Using VASP with PBEsol, the static permittivity, electronic permittivity and mean nearest-neighbour distance were calculated for 12 crystals that contain magnesium, and the table below presents them side by side.

```
crystal            static relative permittivity  electronic relative permittivity  mean nearest-neighbour distance (Å)
MgCdTe2 (P-4m2)                            9.51                               7.0                                 2.79
CaMgGe2O6 (R-3)                            9.22                               3.3                                 1.94
CaMg3Se4 (Cm)                              7.40                               4.6                                 2.59
Mg3ZnO4 (P4/mmm)                          12.66                               3.7                                 2.10
MgZn2Cd3S6 (C2)                            8.99                               5.8                                 2.41
MgTe (P4_2/mnm)                            7.64                               5.3                                 2.77
Mg2BrCl3 (P-6m2)                           7.77                               2.9                                 2.44
MgCO3 (R-3c)                               6.75                               2.8                                 1.45
Mg4Te2SeS (Pm)                             7.97                               5.2                                 2.57
Mg3CdF8 (C2/m)                             6.27                               2.2                                 2.00
MgZn2Se2S (I-4m2)                          8.90                               6.0                                 2.41
CaMgC2N4 (C2/m)                            8.51                               3.5                                 1.50
```

The two ends of the table in mean nearest-neighbour distance are MgCdTe2, with 2.79 Å, and MgCO3, with 1.45 Å, the former having the largest mean nearest-neighbour distance and the latter the smallest mean nearest-neighbour distance. If we order the crystals by mean nearest-neighbour distance, we see that those with a larger mean nearest-neighbour distance mostly also have a higher electronic permittivity, though not in every case. A counterexample is provided by CaMg3Se4, whose mean nearest-neighbour distance of 2.59 Å is larger than the 2.41 Å of MgZn2Se2S, while its electronic permittivity (4.6) is nevertheless lower than the 6.0 of MgZn2Se2S. Another case runs against the tendency too. The mean nearest-neighbour distance of Mg2BrCl3 is larger than that of Mg3ZnO4, 2.44 Å as against 2.10 Å, but Mg2BrCl3 shows a lower electronic permittivity, 2.9 as opposed to 3.7. MgZn2Cd3S6 and Mg2BrCl3 have nearly the same mean nearest-neighbour distance, 2.41 Å and 2.44 Å, yet their electronic permittivity differs clearly, at 5.8 and 2.9 respectively.